**Computed maximum shift of a host atom and maximum atomic spin moment for point defects in crystals that contain aluminium**

The table below lists the maximum shift of a host atom and maximum atomic spin moment of 8 point defects in crystals that contain aluminium, calculated at the PBE level with GPAW.

\begin{tabular}{lrrrr}
\hline
crystal & crystal structure & defect & max. shift of a host atom (Å) & max. spin moment of an atom (μB) \\
\hline
Al2AsP & P3m1 & Al vacancy (next to 3 As and 1 P), cell of 35 atoms & 0.2 & 0.2 \\
Al4GaAs5 & Imm2 & Al vacancy (site 1 of 2), cell of 29 atoms & 0.3 & 0.1 \\
Al3As2P & Imm2 & As vacancy, cell of 29 atoms & 0.5 & 0.1 \\
AlBAs2 & P-4m2 & As vacancy, cell of 31 atoms & 0.5 & 0.1 \\
ScAlCS & Pmm2 & Sc vacancy, cell of 31 atoms & 0.4 & 0.1 \\
NaAlO2 & R-3m & Al vacancy, +1.2\% biaxial strain in the (0001) plane, cell of 27 atoms & 0.2 & 0.2 \\
AlFe & CsCl type & Fe vacancy, cell of 31 atoms & 0.1 & 1.9 \\
Ga3AlAs4 & Cm & As interstitial, cell of 33 atoms & 1.3 & 0.1 \\
\hline
\end{tabular}

The maximum shift of a host atom ranges from 0.1 Å for the Fe vacancy in AlFe to 1.3 Å for the As interstitial in Ga3AlAs4. The maximum atomic spin moment tends to decrease as the maximum shift of a host atom increases, so that crystals whose maximum shift of a host atom is larger mostly show a smaller maximum atomic spin moment.